### Crystals of space group Pmm2 that contain sulfur: density of states near the Fermi level, lattice parameter b and lattice parameter a

The table below gives the density of states near the Fermi level, lattice parameter b and lattice parameter a of 7 crystals of space group Pmm2 that contain sulfur, which I calculated with rev-vdW-DF2 in VASP. I did not calculate the mean atomic mass. It follows from the chemical formula.

| crystal | DOS within 0.2 eV of the Fermi level (states/eV per atom) | mean atomic mass (u) | b (Å) | a (Å) |
|---|---|---|---|---|
| VFeS2F2 | 0.79 | 34.82 | 4.6367 | 3.1088 |
| Ni2SCl2O | 0.46 | 39.39 | 4.3455 | 3.1768 |
| Ni2SBr2O | 0.48 | 54.21 | 4.2700 | 3.3004 |
| CoBiSO2 | 0.45 | 66.39 | 4.2462 | 3.5772 |
| Ni2SI2O | 0.54 | 69.87 | 4.0142 | 3.5517 |
| Cd4TeSeS2 | 0.16 | 90.04 | 3.9447 | 3.8798 |
| Zn4Se3S | 0.16 | 66.31 | 3.6302 | 3.6152 |

As a rule, a larger lattice parameter a goes with a lower density of states near the Fermi level here, with some exceptions. Ni2SI2O and Ni2SCl2O go against this: Ni2SI2O has the larger lattice parameter a of the two (3.5517 Å against 3.1768 Å), yet its density of states near the Fermi level is higher (0.54 states/eV per atom against 0.46 states/eV per atom). Replacing one element by the next in its group raises the density of states near the Fermi level at every step (Ni2SCl2O 0.46 states/eV per atom, Ni2SBr2O 0.48 states/eV per atom, Ni2SI2O 0.54 states/eV per atom).